Below are the mean nearest-neighbour distance, electron affinity and surface energy for 10 films with (11-20) faces. All values were calculated with optB88-vdW using CP2K 2026.2.

| crystal | crystal structure | film | mean nearest-neighbour distance (Å) | electron affinity (eV) | surface energy (J/m²) |
|---|---|---|---|---|---|
| Li2ClF(11-20) | P3m1 | 14.2 Å | 1.9748 | 2.2 | 0.10 |
| AlGaAsN(11-20) | P3m1 | 3.6 Å | 1.9684 | 3.5 | 0.27 |
| CdTe(11-20) | wurtzite | 13.8 Å | 2.8479 | 4.2 | 0.29 |
| ZnCdTeSe(11-20) | R3m | 4.3 Å | 2.5377 | 3.6 | 0.34 |
| SnPbSe2(11-20) | R-3m | 8.7 Å | 2.8531 | 3.8 | 0.38 |
| Si2GeC(11-20) | P6_3mc | 8.6 Å | 2.0174 | 4.3 | 0.38 |
| InAlSb2(11-20) | P3m1 | 4.5 Å | 2.7062 | 3.8 | 0.44 |
| RbLaS2(11-20) | R-3m | 8.5 Å | 2.9137 | 2.0 | 0.77 |
| ZnSiN2(11-20) | P3m1 | 6.1 Å | 1.7608 | 4.4 | 1.23 |
| Hf2CN4(11-20) | P-3m1 | 3.5 Å | 1.6683 | 3.5 | 1.43 |

At the top of the range of electron affinity is ZnSiN2(11-20) with 4.4 eV. At the bottom is RbLaS2(11-20) with 2.0 eV. No clear connection between electron affinity and surface energy appears among the crystals listed.